Calculated effective hole mass, mean nearest-neighbour distance and minimum direct gap of 11 crystals that contain niobium are collected in the table. All values were obtained with WC in SIESTA.

| crystal | hole mass (mₑ) | mean nearest-neighbour distance (Å) | minimum direct gap (eV) |
|---|---|---|---|
| LiNb2HO6 (R3) | 1.671 | 1.7463 | 3.06 |
| Nb2MoO8 (Cmm2) | 2.253 | 1.8622 | 1.55 |
| TaNbH2O6 (R-3) | 0.760 | 1.5622 | 2.56 |
| TaNbAg2O6 (R-3) | 1.869 | 2.0700 | 1.49 |
| TaNbAl2O8 (Cm) | 2.734 | 1.8686 | 3.75 |
| TaNb3N4 (Pmm2) | 0.831 | 2.2134 | 0.62 |
| Sr2ScNbO6 (I4/m) | 2.108 | 2.1191 | 2.99 |
| LiNbO3 (R3c) | 1.847 | 1.9287 | 3.32 |
| Li2TaNbO6 (R-3) | 1.721 | 1.9873 | 2.89 |
| Nb2O5 (Cm) | 2.057 | 1.9277 | 2.53 |
| LiNbO3 (R-3c) | 1.841 | 1.9861 | 2.54 |

In this table, the effective hole mass and the minimum direct gap vary largely independently of each other. The effective hole mass is largest for TaNbAl2O8 (2.734 mₑ) and smallest for TaNbH2O6 (0.760 mₑ). TaNbAg2O6 and LiNbO3 (R3c) have nearly the same effective hole mass (1.869 mₑ and 1.847 mₑ) but clearly different values of the minimum direct gap (1.49 eV and 3.32 eV).